The table below gives the formation energy and band gap of 15 crystals of space group R3, calculated with PBEsol in VASP.

| crystal | formation energy (eV/atom) | band gap (eV) |
|---|---|---|
| LuY2ScO6 | -3.57 | 4.3 |
| La4Y2O9 | -3.54 | 3.9 |
| Y3SbO6 | -3.03 | 3.0 |
| Ca2VBO6 | -2.69 | 2.9 |
| Li2TaSbO6 | -2.28 | 3.1 |
| Zr2CoNiO6 | -2.25 | 0.3 |
| Li2TiTeO6 | -2.10 | 2.4 |
| BaFe2SnO6 | -1.73 | 0.4 |
| ScBN2 | -1.16 | 0.6 |
| InNi2BiO6 | -1.11 | 0.0 |
| Ti2GaCuSe6 | -0.73 | 0.0 |
| FeCo3Si4 | -0.70 | 0.0 |
| TiAl9Ni2Pt3 | -0.64 | 0.0 |
| ZrCdAu6Se3S3 | -0.25 | 0.3 |
| Cr2AlCuTe6 | -0.15 | 0.0 |

The formation energy ranges from -3.57 eV/atom for LuY2ScO6 up to -0.15 eV/atom for Cr2AlCuTe6. Crystals with a larger band gap tend, on the whole, to have a lower formation energy. ZrCdAu6Se3S3 and InNi2BiO6 illustrate an exception: the band gap of ZrCdAu6Se3S3 (0.3 eV) is larger than that of InNi2BiO6 (0.0 eV), but the formation energy of ZrCdAu6Se3S3 (-0.25 eV/atom) is higher than that of InNi2BiO6 (-1.11 eV/atom). Among the crystals that contain yttrium, 3 in all, the mean formation energy comes to -3.38 eV/atom, whereas the other entries give a mean of -1.32 eV/atom.

Calculated band gaps from PBEsol generally fall short of measured ones.